**Computed mean nearest-neighbour distance and density for crystals of two elements**

For this table we took 12 crystals of two elements and ran PET-OMat-S calculations in UPET 0.3.1 to get their mean nearest-neighbour distance and density. We did not compute the mean atomic mass. We just read it off the chemical formula.

| crystal | structure | mean atomic mass (u) | mean nearest-neighbour distance (Å) | density (g/cm³) |
|---|---|---|---|---|
| Pt2Ir | Immm | 194 | 2.75 | 21.17 |
| Ag3Rh | Cu3Au type | 107 | 2.87 | 10.54 |
| Al3Pt2 | P6_3/mmc | 94 | 2.53 | 9.00 |
| Ge7Sn5 | C2 | 92 | 2.63 | 5.91 |
| NdS | rock salt | 88 | 2.88 | 6.15 |
| Cu2Ru | I4/mmm | 76 | 2.55 | 10.00 |
| Co4Rh | R-3m | 68 | 2.49 | 9.60 |
| RbCl | rock salt | 60 | 3.35 | 2.67 |
| Ca2Ge | antifluorite | 51 | 3.12 | 2.71 |
| Al3Fe5 | Cmmm | 45 | 2.46 | 6.44 |
| Ga2O3 | C2/m | 37 | 1.89 | 5.66 |
| SiO2 | Fd-3m | 20 | 1.61 | 1.92 |

For density, the range ran from 1.92 g/cm³ for SiO2 up to 21.17 g/cm³ for Pt2Ir. On the whole, mean atomic mass and density moved together here. Where the mean atomic mass was higher, the density was mostly higher. One exception was Ge7Sn5 against Co4Rh. Ge7Sn5 had the higher mean atomic mass (92 u against 68 u), yet its density was lower, 5.91 g/cm³ against 9.60 g/cm³. Even with heavier atoms, Ge7Sn5 ended up less dense than Co4Rh, since its volume per atom was 25.8 Å³ and that of Co4Rh was only 11.7 Å³. We saw the same thing again with Al3Pt2 and Cu2Ru. Of the two, Al3Pt2 had the higher mean atomic mass (94 u versus 76 u), and still it had the lower density, 9.00 g/cm³ versus 10.00 g/cm³. We found that Al3Pt2 was less dense than Cu2Ru even though its atoms were heavier. The reason was that they took up more room: 17.4 Å³ per atom against 12.6 Å³.